The table covers 12 crystals of three elements. Their minimum direct gaps were obtained from calculations with G0W0@PBE in VASP 6.6.1. Structure relaxation was done separately, with r2SCAN, before these calculations. Unlike the other columns, the mean atomic mass does not come from the calculations but from the formula.

| crystal | structure | mean atomic mass (u) | minimum direct gap (eV) |
|---|---|---|---|
| TaCu3Se4 | P-43m | 85.9 | 1.27 |
| YTlTe2 | I4/mcm | 137.1 | 1.80 |
| TaVO5 | Pm | 44.6 | 2.85 |
| Nb2MoO8 | Cmm2 | 37.3 | 2.91 |
| CsAuSe | Cmcm | 136.3 | 3.14 |
| TaBrO2 | P4/mmm | 73.2 | 3.36 |
| ZnGeO3 | R3c | 37.2 | 3.62 |
| Zr3SiO8 | P2/m | 35.8 | 4.34 |
| AgNO3 | R3m | 34.0 | 4.44 |
| ZrSiO4 | P4/nbm | 30.6 | 5.19 |
| Si3GeO8 | P2/m | 23.7 | 6.72 |
| TiGeO4 | P6_3mc | 30.7 | 6.99 |

In the table, TaCu3Se4 has the smallest minimum direct gap, 1.27 eV, and TiGeO4 the largest, 6.99 eV. Across the table, the minimum direct gap largely falls as the mean atomic mass rises. Compare CsAuSe and TaVO5: mean atomic mass 136.3 u and 44.6 u, minimum direct gap 3.14 eV and 2.85 eV. Despite the higher mean atomic mass, CsAuSe has the larger minimum direct gap.